# Computed minimum direct gaps for a set of crystals that contain nitrogen

We calculated the minimum direct gaps of 11 crystals that contain nitrogen with HSE06@PBE in GPAW. The results are collected in the table below. Before these calculations, the structures had been relaxed with PBE+D3(BJ), which is a different method. Only the mean atomic mass does not come from the calculations. It is computed from the formula.

| crystal | structure | mean atomic mass (u) | minimum direct gap (eV) |
|---|---|---|---|
| AlB3P2N2 | Pmm2 | 18.7 | 1.03 |
| GaB3AsN3 | Cm | 27.4 | 1.30 |
| GaB5Sb3N3 | C2 | 44.3 | 1.35 |
| In2B4P3N3 | Amm2 | 34.0 | 1.42 |
| GaB3PN3 | P3m1 | 21.9 | 1.81 |
| Al3B3P2N4 | Amm2 | 19.3 | 1.96 |
| GaN | zinc blende | 41.9 | 2.91 |
| AlBN2 | P3m1 | 16.5 | 3.05 |
| Al2GaBN4 | Amm2 | 23.8 | 3.31 |
| SiGeN2F2 | Cmmm | 27.8 | 3.33 |
| InB7N8 | Cmm2 | 18.9 | 4.11 |

The minimum direct gap does not follow the mean atomic mass in any clear way for these crystals. Compare GaB3AsN3 and SiGeN2F2. Their mean atomic masses are close, 27.4 u against 27.8 u. Their minimum direct gaps are not: 1.30 eV against 3.33 eV. Averaged over the 4 crystals that contain phosphorus, the minimum direct gap is 1.55 eV. Averaged over the rest, it is 2.77 eV.